For 7 crystals of three elements, the effective hole mass, effective electron mass and minimum direct gap come from calculations with GLLB-SC in GPAW 26.7.0. The table collects them. These calculations start from structures relaxed with a different method, PBEsol. The calculations do not give the mean atomic mass. It is derived from the formula of each crystal.

```
crystal           hole mass (mₑ)  electron mass (mₑ)  mean atomic mass (u)  minimum direct gap (eV)
InTlTe2 (I4/mcm)            0.34                0.17                143.60                     0.98
CaMg2Bi2 (P-3m1)            0.17                0.07                101.33                     1.44
AgGaS2 (I-42d)              0.49                0.18                 60.43                     2.23
LiGaTe2 (I-42d)             0.40                0.51                 82.97                     2.93
GaAlN2 (R3m)                0.55                0.24                 31.18                     4.35
RbYS2 (R-3m)                0.67                0.59                 59.62                     5.05
Al2GaN3 (Cm)                0.75                0.29                 27.62                     5.24
```

As a tendency, the effective hole mass is smaller in crystals whose mean atomic mass is higher. An exception to the trend: InTlTe2 has a higher mean atomic mass than CaMg2Bi2 (143.60 u against 101.33 u), but a larger effective hole mass (0.34 mₑ against 0.17 mₑ). The effective hole mass is largest for Al2GaN3 (0.75 mₑ) and smallest for CaMg2Bi2 (0.17 mₑ).